The table lists elastic constant C13 and elastic constant C11 for 8 crystals that contain sodium, calculated with PBEsol in VASP.

| crystal | structure | C13 (GPa) | C11 (GPa) |
|---|---|---|---|
| Na2Li2TeSe | R3m | 18.9 | 37.3 |
| Na2BeSnSe4 | I-42m | 24.2 | 43.5 |
| NaSnSb | P6_3mc | 17.6 | 49.1 |
| Na3AgO2 | R-3m | 29.5 | 54.2 |
| NaInO | P4/mmm | 22.5 | 73.7 |
| NaAsSe2 | R-3m | 26.4 | 96.7 |
| NaPbO2 | P4/mmm | 42.4 | 163.4 |
| NaBiO3 | R3c | 67.9 | 180.8 |

In this table, a higher elastic constant C13 usually comes with a higher elastic constant C11. An exception: Na2Li2TeSe has a higher elastic constant C13 than NaSnSb (18.9 GPa against 17.6 GPa), yet its elastic constant C11 is lower (37.3 GPa against 49.1 GPa). The highest elastic constant C11 belongs to NaBiO3, at 180.8 GPa, and the lowest elastic constant C11 to Na2Li2TeSe, at 37.3 GPa. If the table is split, the 4 crystals that contain oxygen come to a mean elastic constant C11 of 118.0 GPa, the rest to 56.6 GPa.